The density and mean nearest-neighbour distance of 17 crystals of space group C2/m follow, all computed in VASP 6.6.1 with PBE.

| crystal | density (g/cm³) | mean nearest-neighbour distance (Å) |
|---|---|---|
| Ta3VC4 | 12.38 | 2.182 |
| Ni2WMo2 | 11.74 | 2.604 |
| Co4NiPdPt2O8 | 9.23 | 1.920 |
| HfNbW2O8 | 8.92 | 2.019 |
| Hf3GeO8 | 8.52 | 1.996 |
| Lu4HfSe4O4 | 8.51 | 2.347 |
| CrGa8W | 8.34 | 2.669 |
| Ga4Ni3 | 7.30 | 2.437 |
| Al13Os4 | 6.98 | 2.563 |
| Sr2TaGaO6 | 6.84 | 2.116 |
| Cd2Sn3O8 | 6.34 | 2.111 |
| Ge4Sn3Te7 | 6.18 | 3.034 |
| LuTiClO3 | 5.77 | 2.076 |
| MgZn2 | 5.08 | 2.767 |
| NbV2Si6 | 4.95 | 2.588 |
| V2MnO6 | 3.42 | 1.758 |
| Si | 2.20 | 2.349 |

In this set, mean nearest-neighbour distances do not follow densities in any clear way. The highest density belongs to Ta3VC4 (12.38 g/cm³), the lowest to Si (2.20 g/cm³).